The following table collects the mean nearest-neighbour distance and energy above the bulk for 14 single layers that contain selenium. Every entry comes from a calculation with MACE-MPA-0+D3(BJ) in MACE 0.3.16.

| crystal | mean nearest-neighbour distance (Å) | energy above the bulk (J/m²) |
|---|---|---|
| Zr3HfSe8 | 2.69 | 0.42 |
| W2Se3S | 2.48 | 0.51 |
| Ga3In3TeSe5 | 2.56 | 0.29 |
| Bi3Sb3Te5Se4 | 2.96 | 0.42 |
| GeSnSe2S2 | 2.52 | 0.40 |
| In6Te2Se3S | 2.67 | 0.28 |
| Bi2Se3 | 2.90 | 0.37 |
| Sc4Te3Se3 | 2.71 | 0.40 |
| In4Te2SeS | 2.67 | 0.28 |
| Hf2TiSe3S3 | 2.53 | 0.48 |
| Hf2SeS3 | 2.56 | 0.42 |
| BiSb3Te3Se3 | 2.88 | 0.45 |
| BiSb3Se6 | 2.83 | 0.35 |
| HfSnSe2S2 | 2.61 | 0.41 |

There is no obvious tendency linking energy above the bulk and mean nearest-neighbour distance among these crystals. Of all the crystals listed, Bi3Sb3Te5Se4 has the largest mean nearest-neighbour distance, 2.96 Å, while W2Se3S has the smallest, 2.48 Å.